Point defects in crystals that contain tungsten, maximum shift of a host atom and outward shift of the neighbours

The table below holds the maximum shift of a host atom and outward shift of the neighbours for 8 point defects in crystals that contain tungsten. All values are computed with rev-vdW-DF2 in VASP 6.6.1.

```
crystal      crystal structure                                             defect  max. shift of a host atom (Å)  mean outward shift of neighbours (Å)
WMo3Se4S4                   Pm         Se vacancy (site 4 of 4), cell of 23 atoms                           0.09                                 -0.06
TaNbW2Se8                 Pmm2   Nb-on-W antisite (site 2 of 2), cell of 24 atoms                           0.03                                  0.03
TaWTeS3                   P3m1    W-on-S antisite (site 2 of 3), cell of 24 atoms                           0.31                                 -0.25
W2Se3S                    P3m1         Se vacancy (site 1 of 3), cell of 23 atoms                           0.08                                 -0.07
HfWS4                    P-6m2    W-on-S antisite (next to 3 W), cell of 24 atoms                           0.36                                 -0.23
Nb2W2Te3Se5               P3m1         Te vacancy (site 3 of 3), cell of 35 atoms                           0.11                                 -0.09
WSe2                  P6_3/mmc                 W-on-Se antisite, cell of 24 atoms                           0.11                                 -0.11
WMoTe2Se2                 P3m1  Te-on-Se antisite (next to 3 W), cell of 24 atoms                           0.05                                  0.05
```

Of all the crystals here, the W-on-S antisite in HfWS4 has the largest maximum shift of a host atom (0.36 Å) and the Nb-on-W antisite in TaNbW2Se8 the smallest maximum shift of a host atom (0.03 Å). Crystals with a larger maximum shift of a host atom mostly have a smaller outward shift of the neighbours. This does not hold for the Se vacancy in WMo3Se4S4 and the Se vacancy in W2Se3S: the Se vacancy in WMo3Se4S4 has the larger maximum shift of a host atom of the two, 0.09 Å against 0.08 Å, and still the larger outward shift of the neighbours, -0.06 Å against -0.07 Å. Of the crystals in the table, 4 contain sulfur. Their mean maximum shift of a host atom is 0.21 Å, while the others average 0.07 Å.